The mean nearest-neighbour distance and effective electron mass of crystals of three elements

In this table you will find 12 crystals of three elements. I computed their mean nearest-neighbour distance and effective electron mass with r2SCAN, running GPAW 26.7.0. I have included the mean atomic mass, but it was not calculated in the same sense as the other columns. It comes from the formula alone.

| crystal | structure | mean nearest-neighbour distance (Å) | mean atomic mass (u) | electron mass (mₑ) |
|---|---|---|---|---|
| AlIn2Sb3 | Imm2 | 2.7254 | 104 | 0.041 |
| Cd4TeSe3 | Cm | 2.6702 | 102 | 0.090 |
| ZnCd2Te3 | Pm | 2.7190 | 112 | 0.098 |
| AlAgTe2 | I-42d | 2.6731 | 98 | 0.140 |
| CdPbTe2 | I4/mcm | 3.0215 | 144 | 0.214 |
| HfSnO3 | cubic perovskite | 2.2324 | 69 | 0.265 |
| K3AuO | Pm-3m | 2.8252 | 66 | 0.381 |
| CsHF2 | I4/mcm | 1.6287 | 43 | 0.513 |
| Cs2PdBr6 | Fm-3m | 2.7922 | 95 | 0.613 |
| K3SbCl6 | Fm-3m | 2.9185 | 45 | 0.690 |
| YScO3 | P3m1 | 2.1604 | 36 | 0.964 |
| BaMoS4 | I4_1/a | 2.3638 | 60 | 1.198 |

On the whole, crystals with a higher mean atomic mass have a smaller effective electron mass, though the rule is not strict. I would point to CdPbTe2 and Cd4TeSe3 as a case that goes against this. Although CdPbTe2 has the higher mean atomic mass (144 u, compared with 102 u), its effective electron mass (0.214 mₑ) is larger than that of Cd4TeSe3 (0.090 mₑ). Likewise, Cs2PdBr6 has a higher mean atomic mass than K3AuO, at 95 u compared with 66 u, while its effective electron mass, 0.613 mₑ, is larger than that of K3AuO, which is 0.381 mₑ. Of the crystals in the table, BaMoS4 has the largest effective electron mass (1.198 mₑ) and AlIn2Sb3 the smallest (0.041 mₑ). The 4 crystals that contain tellurium have a mean effective electron mass of 0.136 mₑ, the others one of 0.583 mₑ.